## Table of distance to the site's neighbours and change in volume per atom for point defects in crystals that contain nitrogen

The workflow computed distance to the site's neighbours and change in volume per atom for 14 point defects in crystals that contain nitrogen. It used PET-OMAD-S as the method and UPET as the program. The results are collected in the following table.

```json
[
  {"crystal": "ZrN", "crystal structure": "NiAs type", "defect": "5.56% P", "mean distance to neighbours (Å)": 2.482, "change in volume (%)": 2.92},
  {"crystal": "Al2PN", "crystal structure": "R3m", "defect": "Si-doped, cell of 28 atoms", "mean distance to neighbours (Å)": 2.357, "change in volume (%)": -0.14},
  {"crystal": "Zr3Hf2TiN6", "crystal structure": "P3m1", "defect": "16.7% O", "mean distance to neighbours (Å)": 2.331, "change in volume (%)": 0.28},
  {"crystal": "ScN", "crystal structure": "R-3m", "defect": "6.25% O, +2% biaxial strain in the (111) plane", "mean distance to neighbours (Å)": 2.312, "change in volume (%)": -0.13},
  {"crystal": "Zr2Hf3N5", "crystal structure": "Immm", "defect": "20% C", "mean distance to neighbours (Å)": 2.261, "change in volume (%)": 1.58},
  {"crystal": "Hf4NbN5", "crystal structure": "R-3m", "defect": "8.33% Ta", "mean distance to neighbours (Å)": 2.252, "change in volume (%)": -0.46},
  {"crystal": "YSc2In2N5", "crystal structure": "R3m", "defect": "16.7% Zr", "mean distance to neighbours (Å)": 2.243, "change in volume (%)": 0.44},
  {"crystal": "W4MoN5", "crystal structure": "Amm2", "defect": "12.5% Zr", "mean distance to neighbours (Å)": 2.231, "change in volume (%)": 1.66},
  {"crystal": "Cu3N", "crystal structure": "ReO3 type", "defect": "P-doped, cell of 32 atoms", "mean distance to neighbours (Å)": 2.230, "change in volume (%)": 0.17},
  {"crystal": "HfTiN2", "crystal structure": "P-3m1", "defect": "11.1% Ta", "mean distance to neighbours (Å)": 2.226, "change in volume (%)": -0.52},
  {"crystal": "WN", "crystal structure": "WC type", "defect": "12.5% B", "mean distance to neighbours (Å)": 2.192, "change in volume (%)": 0.86},
  {"crystal": "B4PN3", "crystal structure": "Pmm2", "defect": "Te-doped, cell of 32 atoms", "mean distance to neighbours (Å)": 2.078, "change in volume (%)": 4.40},
  {"crystal": "InAlN2", "crystal structure": "P3m1", "defect": "Ge-doped, −0.75% biaxial strain in the (0001) plane, cell of 32 atoms", "mean distance to neighbours (Å)": 1.937, "change in volume (%)": 0.73},
  {"crystal": "V3Ga3N8", "crystal structure": "P-6", "defect": "C-doped, cell of 28 atoms", "mean distance to neighbours (Å)": 1.901, "change in volume (%)": 0.56}
]
```

In this table, the change in volume per atom and the distance to the site's neighbours show no clear relation. Of all crystals in the table, ZrN with 5.56% P has the largest distance to the site's neighbours, with 2.482 Å. C-doped V3Ga3N8 has the smallest, with 1.901 Å. The mean distance to the site's neighbours is 2.358 Å for the 3 crystals that contain zirconium and 2.178 Å for all others.